Computed distance to the site's neighbours and change in volume per atom for point defects in crystals that contain phosphorus

For each of 12 point defects in crystals that contain phosphorus, the table shows the distance to the site's neighbours and change in volume per atom. These are calculated values (MACE-MPA-0, MACE).

| crystal | crystal structure | defect | mean distance to neighbours (Å) | change in volume (%) |
|---|---|---|---|---|
| AlP | I-4m2 | 25% Pb, −0.8% biaxial strain in the (001) plane | 2.6848 | 8.0 |
| NbPO5 | P4/nmm | V-doped, cell of 28 atoms | 1.7224 | 2.9 |
| CuPN2 | I-42d | 10% Mo | 1.9565 | 2.6 |
| In5As2P2N | R3m | 25% Se | 2.7824 | 2.2 |
| ErP | rock salt | 12.5% Ge | 2.8476 | 1.4 |
| Sc3P2 | P4/m | 12.5% As | 2.8573 | 0.9 |
| SrSnP | P4/nmm | 12.5% Sb | 2.4592 | 0.3 |
| In5As4P | R3m | 25% Ge | 2.6568 | 0.2 |
| In3SbAsP | P3m1 | 16.7% S | 2.6950 | -0.5 |
| YP | rock salt | 6.25% Zr | 2.7393 | -1.3 |
| Al5GaAs2P4 | Cm | 8.33% C | 2.0301 | -2.4 |
| Li4PH | I4_1/a | C-doped, cell of 24 atoms | 2.2210 | -9.3 |

The distance to the site's neighbours does not follow the change in volume per atom in any clear way. Sc3P2 with 12.5% As has the largest distance to the site's neighbours in the table, at 2.8573 Å. V-doped NbPO5 has the smallest distance to the site's neighbours, at 1.7224 Å.